### Computed maximum zone-centre phonon frequency without LO shift and bulk modulus for crystals of four elements

In this section I turn to 7 crystals of four elements. Their maximum zone-centre phonon frequency without LO shift and bulk modulus, as listed below, come from calculations with PBE that I carried out in VASP.

| crystal | structure | max. phonon at Γ, no LO shift (cm⁻¹) | bulk modulus (GPa) |
|---|---|---|---|
| CdHg2Te2Se | P3m1 | 149 | 37.35 |
| Sc3BePS4 | P-43m | 629 | 80.84 |
| Al2CuAgS4 | I-4 | 431 | 71.78 |
| Li4PbSe2I2 | P4/mmm | 406 | 23.25 |
| RbKIBr | P4/mmm | 102 | 11.05 |
| BeCd2Te2Se | P3m1 | 496 | 42.88 |
| Al2GaAsN2 | P3m1 | 688 | 106.02 |

On the whole, crystals with a higher maximum zone-centre phonon frequency without LO shift also have a higher bulk modulus, although the rule is not without exceptions. Consider Li4PbSe2I2 and CdHg2Te2Se. The maximum zone-centre phonon frequency without LO shift is 406 cm⁻¹ for Li4PbSe2I2 and 149 cm⁻¹ for CdHg2Te2Se, so Li4PbSe2I2 has the higher maximum zone-centre phonon frequency without LO shift. Its bulk modulus, however, is lower: 23.25 GPa, as against 37.35 GPa.

No crystal in the table exceeds Al2GaAsN2 in bulk modulus (106.02 GPa), and none falls below RbKIBr (11.05 GPa). If I take only the 3 crystals that contain selenium, the mean bulk modulus comes to 34.49 GPa. The remaining crystals give a mean of 67.42 GPa. Calculations of this kind do not show whether all of these crystals can be made, and some of them exist only on paper.